**How point defects in crystals that contain manganese differ in gap between filled and empty levels and maximum atomic spin moment**

For 7 point defects in crystals that contain manganese, the gap between filled and empty levels and maximum atomic spin moment shown below come from calculations with PBE+U, run in SIESTA 5.4.2. Before these calculations, the crystal structures had been relaxed with PBE.

```json
[
  {"crystal": "LiMnF3", "crystal structure": "P6_322", "defect": "F interstitial, cell of 31 atoms", "gap between filled and empty levels (eV)": 0.26, "max. spin moment of an atom (μB)": 4.73},
  {"crystal": "MnZnF4", "crystal structure": "Cmmm", "defect": "F vacancy (next to 2 Mn and 1 Zn), cell of 23 atoms", "gap between filled and empty levels (eV)": 0.81, "max. spin moment of an atom (μB)": 4.73},
  {"crystal": "MnCoF4", "crystal structure": "Cmm2", "defect": "Mn-on-Co antisite, cell of 24 atoms", "gap between filled and empty levels (eV)": 2.69, "max. spin moment of an atom (μB)": 4.70},
  {"crystal": "LiNbMnO4", "crystal structure": "P4_322", "defect": "Mn vacancy, cell of 27 atoms", "gap between filled and empty levels (eV)": 0.83, "max. spin moment of an atom (μB)": 4.61},
  {"crystal": "SrMn2O4", "crystal structure": "I4_1/a", "defect": "Zn-doped, cell of 28 atoms", "gap between filled and empty levels (eV)": 0.00, "max. spin moment of an atom (μB)": 3.79},
  {"crystal": "Ti3MnO8", "crystal structure": "P6_3mc", "defect": "V-doped, cell of 24 atoms", "gap between filled and empty levels (eV)": 1.11, "max. spin moment of an atom (μB)": 3.20},
  {"crystal": "Mn3Zn2O8", "crystal structure": "P6_3mc", "defect": "Ag-doped, cell of 26 atoms", "gap between filled and empty levels (eV)": 0.00, "max. spin moment of an atom (μB)": 3.15}
]
```

Whatever connection there may be between maximum atomic spin moment and gap between filled and empty levels, it does not show up in these numbers. With a maximum atomic spin moment of 3.20 μB against 3.15 μB, V-doped Ti3MnO8 and Ag-doped Mn3Zn2O8 are close in that respect. Their gaps between filled and empty levels are not, at 1.11 eV and 0.00 eV.